## Maximum shift of a host atom and maximum gap near the Fermi level of point defects in crystals that contain tin

Here are 19 point defects in crystals that contain tin with their maximum shift of a host atom and maximum gap near the Fermi level. The values were calculated with PBE+D3(BJ), using VASP 6.6.1.

```
crystal,crystal structure,defect,max. shift of a host atom (Å),max. gap near the Fermi level (eV)
SnSeS,P6_3mc,"S-on-Se antisite, +1.6% biaxial strain in the (0001) plane, cell of 24 atoms",0.030,0.472
SnSe2,CdI2 type,"Se-on-Sn antisite, cell of 27 atoms",0.038,0.451
Sn2SeS3,P3m1,"Se-on-Sn antisite (next to 3 S and 3 Se), cell of 24 atoms",0.047,0.719
SiSnS4,P-4m2,"Si-on-S antisite (next to 2 Si), cell of 24 atoms",0.055,0.309
SnPb2I4Br2,P3m1,"I-on-Br antisite (next to 3 Sn), cell of 36 atoms",0.120,2.016
TiSn3Se3S5,P3m1,"S-on-Sn antisite (site 1 of 3), cell of 36 atoms",0.121,0.278
TiSnSe4,P3m1,"Se-on-Ti antisite, cell of 24 atoms",0.124,0.337
HfSnSe3S,P3m1,"S-on-Hf antisite, cell of 24 atoms",0.143,0.547
SnBi2Sb2Te7,P-3m1,"Bi vacancy, cell of 35 atoms",0.182,0.278
PtSn3S8,C2/m,"Pt-on-Sn antisite (site 1 of 2), cell of 24 atoms",0.190,1.022
Sn3SeS5,P3m1,"S-on-Sn antisite (site 1 of 3), cell of 36 atoms",0.341,0.708
HfSn2Se6,C2/m,"Se vacancy (next to 1 Hf and 2 Sn), cell of 26 atoms",0.343,0.226
HfSn3SeS7,P3m1,"S vacancy (site 1 of 7), cell of 35 atoms",0.362,0.503
MgSnO2,P2_1/m,"Mg vacancy (4-fold site), cell of 31 atoms",0.513,2.249
ZrSnSeS3,P3m1,"S vacancy (site 1 of 3), cell of 23 atoms",0.666,0.491
Sn4SeS7,Pm,"S vacancy (site 7 of 7), cell of 23 atoms",0.685,0.428
HfSnS4,P-3m1,"Sn vacancy, cell of 23 atoms",1.007,0.813
PtSnS4,P3m1,"Pt vacancy, cell of 23 atoms",1.172,0.226
ZrSnS4,P3m1,"Sn vacancy, cell of 23 atoms",1.319,0.590
```

There is no clear pattern linking the maximum shift of a host atom to the maximum gap near the Fermi level in these data.